The values in the following table, the density of states near the Fermi level, degree of spin polarisation near the Fermi level and net spin moment per atom of 7 crystals of three elements, were obtained from LAK calculations in VASP. The mean atomic mass in the table is not a result of the calculations but follows directly from the formula.

```
crystal                    DOS within 0.2 eV of the Fermi level (states/eV per atom)  mean atomic mass (u)  degree of spin polarisation (%)  net moment per atom (μB)
Fe3Co2Pt (P4/mmm)                                                               0.46                 80.08                            48.43                      2.22
Fe2IrSn (F-43m)                                                                 0.60                105.66                            45.03                      1.54
Mn3GaN (Pm-3m)                                                                  0.38                 49.71                            63.26                      2.26
BiFeO3 (cubic perovskite)                                                       0.20                 62.56                             4.92                      0.99
GaCo3N (Pm-3m)                                                                  0.37                 52.11                            16.04                      0.76
AlCu2Mo (F-43m)                                                                 0.32                 62.51                            11.37                      0.57
NdRuO3 (cubic perovskite)                                                       1.48                 58.66                            47.32                      1.02
```

Crystals with a higher degree of spin polarisation near the Fermi level tend to have a higher density of states near the Fermi level as well. Mn3GaN and Fe2IrSn provide a counterexample. The degree of spin polarisation near the Fermi level of Mn3GaN is higher (63.26 % against 45.03 %), but the density of states near the Fermi level of Mn3GaN is lower (0.38 states/eV per atom against 0.60 states/eV per atom). At 1.48 states/eV per atom, the density of states near the Fermi level of NdRuO3 is the highest in the table. At the other end stands BiFeO3, whose density of states near the Fermi level of 0.20 states/eV per atom is the lowest.